Table of maximum atomic spin moment and degree of spin polarisation near the Fermi level for crystals of space group P3m1

This table contains calculated maximum atomic spin moment and degree of spin polarisation near the Fermi level for 10 crystals of space group P3m1. Method: r2SCAN. Code: GPAW. Structures: relaxed with PBEsol prior to these calculations.

```
crystal,max. spin moment of an atom (μB),degree of spin polarisation (%)
Co2BrN,1.93,64
AlCo,1.71,57
MnCoNi2,2.90,43
MnFePt,3.49,42
Co2NiRu,1.98,27
VMnSbAs,3.18,20
MnCoRu2,2.89,12
Al3CoPt4,1.61,7
Co2NCl,1.89,6
MnCoPt2,3.61,5
```

The degree of spin polarisation near the Fermi level does not follow the maximum atomic spin moment in any consistent way here. Of the crystals listed, MnCoPt2 has the largest maximum atomic spin moment (3.61 μB) and Al3CoPt4 the smallest (1.61 μB).